Crystals of three elements and their calculated bulk modulus and maximum zone-centre phonon frequency without LO shift

The table summarizes the bulk modulus and maximum zone-centre phonon frequency without LO shift computed for 9 crystals of three elements, using the PET-MAD-S 1.6 method as implemented in UPET.

| crystal | bulk modulus (GPa) | max. phonon at Γ, no LO shift (cm⁻¹) |
|---|---|---|
| LaSeBr (Pnma) | 44.22 | 169.49 |
| ZrSnSe4 (Imma) | 36.81 | 251.63 |
| Al5In3Sb8 (P3m1) | 48.35 | 319.62 |
| TaRuN2 (P3m1) | 225.86 | 661.95 |
| SrSbBr (Fdd2) | 28.31 | 125.58 |
| HfNb3Si8 (C222) | 152.44 | 398.46 |
| AlAuS3 (Cc) | 40.72 | 441.99 |
| NbAl2Ru3 (P-3m1) | 210.88 | 312.50 |
| ZrSiO4 (Cmmm) | 250.98 | 861.92 |

- With 250.98 GPa, the bulk modulus of ZrSiO4 is the highest in the set. The lowest bulk modulus, 28.31 GPa, is calculated for SrSbBr.
- A broad positive correlation between maximum zone-centre phonon frequency without LO shift and bulk modulus is observed, with a higher maximum zone-centre phonon frequency without LO shift mostly going together with a higher bulk modulus.
- One counterexample is found in AlAuS3, whose maximum zone-centre phonon frequency without LO shift is higher than that of NbAl2Ru3 (441.99 cm⁻¹ against 312.50 cm⁻¹) while its bulk modulus is lower (40.72 GPa against 210.88 GPa).